# Computed band gap and formation energy of crystals that contain potassium

For 6 crystals that contain potassium, the table gives the band gap and formation energy, as calculated with PBE in ABINIT 10.8.3. The mean atomic mass is not a calculated result. It follows from the formula.

```
crystal,band gap (eV),mean atomic mass (u),formation energy (eV/atom)
K2Si3C (R32),0.0,29.1,0.45
KSnI3 (cubic perovskite),0.4,107.7,-0.96
K2WBr6 (Fm-3m),0.0,82.4,-1.09
KLi2AuO2 (I4mm),2.7,47.0,-1.23
KI (rock salt),3.8,83.0,-1.61
K4PdPtF12 (R-3m),1.7,38.1,-2.13
```

The formation energy is highest for K2Si3C (0.45 eV/atom) and lowest for K4PdPtF12 (−2.13 eV/atom). In most cases, the crystal with the larger band gap has the lower formation energy. Counterexample: KSnI3 and K2WBr6. Band gap: 0.4 eV and 0.0 eV. Formation energy: −0.96 eV/atom and −1.09 eV/atom. So KSnI3 has the larger band gap and yet the higher formation energy.